Listed below are the band gap and effective electron mass of 11 crystals of three elements, as calculated with SCAN in VASP. The crystal structures had previously been relaxed with r2SCAN. The mean atomic mass listed in the table is obtained from the formula alone, not from the calculations.

| crystal | band gap (eV) | electron mass (mₑ) | mean atomic mass (u) |
|---|---|---|---|
| Si3GeO8 (C2) | 5.5 | 0.6 | 23.7 |
| K2SnF6 (Fm-3m) | 6.4 | 0.7 | 34.5 |
| SnSiO4 (Pmma) | 3.0 | 0.5 | 35.1 |
| GeSnO4 (P2_1/c) | 1.7 | 0.2 | 42.6 |
| K2SnCl6 (Fm-3m) | 2.9 | 0.5 | 45.5 |
| CdGeO3 (R-3c) | 1.7 | 0.2 | 46.6 |
| ScTaO4 (Cmc2_1) | 4.0 | 2.0 | 48.3 |
| ZnWO4 (P2/c) | 3.1 | 1.4 | 52.2 |
| RbLiSe (half-Heusler) | 2.5 | 0.3 | 57.1 |
| K2SeBr6 (Fm-3m) | 1.9 | 0.4 | 70.7 |
| K2SnBr6 (Fm-3m) | 1.5 | 0.3 | 75.1 |

Along the series K2SnF6 0.7 mₑ, K2SnCl6 0.5 mₑ, K2SnBr6 0.3 mₑ, in which one element is replaced by the next member of its group, the effective electron mass falls at each step. A broad positive relation between effective electron mass and band gap is seen: the crystals with a larger effective electron mass mostly show a larger band gap. An exception to this tendency is provided by ScTaO4 and K2SnF6: ScTaO4 has the larger effective electron mass of the two (2.0 mₑ against 0.7 mₑ), yet its band gap (4.0 eV) is smaller than that of K2SnF6 (6.4 eV).